We used VASP with PBE to calculate the volume per atom and density of 11 crystals that contain strontium, and the table summarizes what came out. The mean atomic mass is not a result of the calculations but follows directly from the formula.

| crystal | mean atomic mass (u) | volume per atom (Å³) | density (g/cm³) |
|---|---|---|---|
| SrPt4Ge12 (Im-3) | 102.32 | 19.82 | 8.571 |
| SrRu3 (Cu3Au type) | 97.71 | 17.59 | 9.224 |
| Sr2Y (P6/mmm) | 88.05 | 43.42 | 3.367 |
| RbSr (P6/mmm) | 86.54 | 71.05 | 2.023 |
| Sr2TlO3 (P6_3/mmc) | 71.27 | 17.39 | 6.805 |
| BaSr2S3 (P4/mmm) | 68.12 | 26.26 | 4.308 |
| SrTi (P4/mmm) | 67.74 | 29.49 | 3.815 |
| NaSr2 (P6/mmm) | 66.08 | 51.62 | 2.126 |
| SrCl2 (P-6m2) | 52.84 | 38.36 | 2.288 |
| SrO (zinc blende) | 51.81 | 22.25 | 3.867 |
| SrO (Imm2) | 51.81 | 22.26 | 3.865 |

- The density and the volume per atom broadly move in opposite directions: a higher density usually comes with a smaller volume per atom.
- A counterexample is SrPt4Ge12, whose density (8.571 g/cm³) is higher than that of Sr2TlO3 (6.805 g/cm³) but whose volume per atom (19.82 Å³) is larger than the value for Sr2TlO3 (17.39 Å³).
- The higher density of SrPt4Ge12 compared with Sr2TlO3 comes from its heavier atoms, with a mean atomic mass of 102.32 u against 71.27 u. Since density is mean atomic mass over volume per atom, this more than makes up for the larger volume per atom of SrPt4Ge12.
- The 3 crystals that contain oxygen have a mean volume per atom of 20.63 Å³, compared with 37.20 Å³ for the others.
- The largest volume per atom in the table belongs to RbSr, at 71.05 Å³, while Sr2TlO3 has the smallest, at 17.39 Å³.